**Calculated effective electron mass, effective hole mass and minimum direct gap for crystals that contain aluminium**

The values in the following table are the effective electron mass, effective hole mass and minimum direct gap of 12 crystals that contain aluminium. I obtained them from LAK calculations carried out in VASP. The structures used here had been relaxed beforehand with PBEsol, not with the method of the calculations themselves.

```
crystal                    electron mass (mₑ)  hole mass (mₑ)  minimum direct gap (eV)
ScAlO3 (cubic perovskite)                0.66            0.67                      2.8
YAl2InN4 (R3m)                           0.55            0.72                      2.5
AlBN2 (P3m1)                             0.51            0.82                      5.9
ScAl2GaN4 (P-42m)                        0.48            2.10                      4.3
LiLu4AlS8 (F-43m)                        0.44            0.65                      2.0
Al6SbAs2P3 (C2)                          0.30            0.33                      1.9
Y2ScAlN4 (C2/m)                          0.30            0.46                      1.9
AlGa2InO6 (P-3m1)                        0.29            2.07                      3.2
Al2InN3 (Cc)                             0.28            0.89                      2.9
YAlGa2N4 (Pm)                            0.22            1.63                      2.7
AlIn4P5 (R3m)                            0.15            0.28                      2.0
AlGaInSb3 (P3m1)                         0.05            0.11                      0.4
```

On the whole, the effective hole mass is larger where the minimum direct gap is larger. The tendency does not hold for AlBN2 and AlGa2InO6: with 5.9 eV the minimum direct gap of AlBN2 is larger than the 3.2 eV of AlGa2InO6, while the effective hole mass of AlBN2, 0.82 mₑ, is smaller than that of AlGa2InO6, 2.07 mₑ. The largest minimum direct gap in the table belongs to AlBN2 (5.9 eV), the smallest to AlGaInSb3 (0.4 eV).